For 12 crystals of three elements, the volume per atom, band gap and elastic constant C33 were calculated with PBEsol+D3(BJ) using SIESTA, and the table gives the results.

| crystal | structure | volume per atom (Å³) | band gap (eV) | C33 (GPa) |
|---|---|---|---|---|
| Ca2ZnN2 | I4/mmm | 15.08 | 0.52 | 258.01 |
| Al3P2N | P3m1 | 16.65 | 0.00 | 237.32 |
| MgSnN2 | P3m1 | 14.09 | 0.00 | 196.91 |
| AlGa2As3 | P3m1 | 22.49 | 0.95 | 147.32 |
| Al2SbAs | R3m | 25.63 | 0.59 | 124.89 |
| MgZnSe2 | P3m1 | 24.16 | 1.82 | 93.94 |
| Cd2HgTe3 | P3m1 | 32.67 | 0.41 | 73.63 |
| LaAgF4 | R-3m | 15.61 | 2.37 | 71.28 |
| MgCdS2 | P-4m2 | 23.37 | 2.21 | 70.20 |
| MgCd4Se5 | I-4m2 | 27.50 | 1.01 | 64.30 |
| GaInSe2 | R3m | 25.56 | 0.31 | 51.58 |
| MgCdTe2 | P-4m2 | 33.14 | 1.66 | 47.44 |

In most pairs, the crystal with the higher elastic constant C33 has the smaller volume per atom. Al2SbAs and LaAgF4 run against this tendency: Al2SbAs has the higher elastic constant C33 (124.89 GPa against 71.28 GPa), yet its volume per atom is larger, 25.63 Å³ against 15.61 Å³. Likewise, the elastic constant C33 of Cd2HgTe3 is higher than that of GaInSe2, 73.63 GPa against 51.58 GPa, yet the volume per atom of Cd2HgTe3 is larger, 32.67 Å³ against 25.56 Å³. The elastic constant C33 barely differs between LaAgF4 (71.28 GPa) and MgCdS2 (70.20 GPa), while the volume per atom does: 15.61 Å³ against 23.37 Å³.